The following data cover 7 films that contain indium. For each crystal they give the electron affinity and minimum direct gap, calculated with AM05 in SIESTA 5.4.2.

\begin{tabular}{lrrrr}
\hline
crystal & crystal structure & film & electron affinity (eV) & minimum direct gap (eV) \\
\hline
In2O3(0001) & P3\_121 & 7.4 Å & 5.9 & 0.69 \\
Ga3InO6(100) & – & 12 Å, In at the surface & 4.8 & 2.06 \\
InN(110) & zinc blende & 16.1 Å & 4.8 & 0.34 \\
GaIn4As4P(100) & I-4m2 & 8.4 Å & 3.8 & 1.01 \\
YInP2(110) & – & 8 Å, Y at the surface & 3.7 & 0.65 \\
GaIn2Sb3(11-20) & P3m1 & 9.0 Å & 3.7 & 0.90 \\
KInTe2(101) & I4/mcm & 5.7 Å & 2.4 & 1.95 \\
\hline
\end{tabular}

The electron affinity ranges from 2.4 eV for KInTe2(101) to 5.9 eV for In2O3(0001). The table shows no clear relation between the electron affinity and the minimum direct gap.